Each of the 12 films that contain lead in this table has its electron affinity and band gap given, calculated with LDA in GPAW 26.7.0. The crystal structures were relaxed beforehand with PBEsol, a different method from the one used here.

| crystal | crystal structure | film | electron affinity (eV) | band gap (eV) |
|---|---|---|---|---|
| Sn2PbTe3(001) | – | 10 Å, Sn at the surface | 4.1 | 0.37 |
| Pb2TeSe(11-20) | R-3m | 4.4 Å | 3.6 | 1.25 |
| SnPb2Te2Se(10-10) | P-3m1 | 15.4 Å | 4.2 | 0.40 |
| SiGePbC(11-20) | R3m | 3.8 Å | 4.1 | 0.79 |
| SnPbTeSe(11-20) | R3m | 8.8 Å | 4.1 | 0.68 |
| Pb3SeS2(001) | Immm | 12.7 Å | 3.7 | 0.86 |
| BaPbTe2(110) | – | 10 Å, Pb at the surface | 4.8 | 0.73 |
| Pb3Te2S(100) | I4/mmm | 4.5 Å | 3.8 | 1.08 |
| CdPbS2(100) | Pmn2_1 | 7.7 Å | 4.0 | 1.50 |
| Pb2SeS(110) | P4mm | 12.3 Å | 3.6 | 1.00 |
| PbTe(001) | rock salt | 9.7 Å | 4.0 | 0.71 |
| Ge2SnPb3Te6(110) | – | 10 Å, Ge at the surface | 4.4 | 0.38 |

Crystals with a larger band gap mostly have a smaller electron affinity. Sn2PbTe3(001) and BaPbTe2(110) are one counterexample. The band gap of BaPbTe2(110) (0.73 eV) is larger than that of Sn2PbTe3(001) (0.37 eV), but the electron affinity of BaPbTe2(110) (4.8 eV) is larger than that of Sn2PbTe3(001) (4.1 eV). A further exception is CdPbS2(100) compared with Pb2SeS(110). By band gap, CdPbS2(100) comes out ahead with 1.50 eV against 1.00 eV. Its electron affinity is nonetheless larger, 4.0 eV against 3.6 eV.